**Crystals of space group Pmn2_1 that contain boron: lattice parameter a, lattice parameter b and formation energy**

For 9 crystals of space group Pmn2_1 that contain boron, the lattice parameter a, lattice parameter b and formation energy below were calculated with SevenNet-l3i5 in SevenNet. The mean atomic mass needs no calculation of the crystal. The formula gives it.

| crystal | a (Å) | mean atomic mass (u) | b (Å) | formation energy (eV/atom) |
|---|---|---|---|---|
| Mn2GaB | 2.805 | 47.60 | 6.5085 | −0.09 |
| ZnNiB | 3.329 | 44.96 | 5.0223 | −0.09 |
| NiPdB | 3.084 | 58.64 | 4.4533 | −0.18 |
| CoPtB2 | 3.006 | 68.91 | 6.7615 | −0.25 |
| CoNiB2 | 3.043 | 34.81 | 5.3144 | −0.33 |
| FeCoB2 | 3.033 | 34.10 | 5.2546 | −0.41 |
| MnCoB2 | 3.001 | 33.87 | 5.3903 | −0.43 |
| CrCoB2 | 2.938 | 33.14 | 5.4666 | −0.46 |
| TiFeB2 | 3.036 | 31.33 | 5.6342 | −0.64 |

Of these, ZnNiB has the largest lattice parameter a (3.329 Å) and Mn2GaB the smallest lattice parameter a (2.805 Å). Crystals with a larger lattice parameter a mostly have a smaller lattice parameter b. CoPtB2 and CrCoB2 go against it. Although the lattice parameter a of CoPtB2 (3.006 Å) is larger than that of CrCoB2 (2.938 Å), its lattice parameter b (6.7615 Å) is larger than the 5.4666 Å of CrCoB2. CoPtB2 and MnCoB2 have nearly the same lattice parameter a (3.006 Å and 3.001 Å), but their lattice parameter b differs clearly: 6.7615 Å against 5.3903 Å. The 3 crystals that contain nickel have a mean lattice parameter a of 3.152 Å, the others one of 2.970 Å.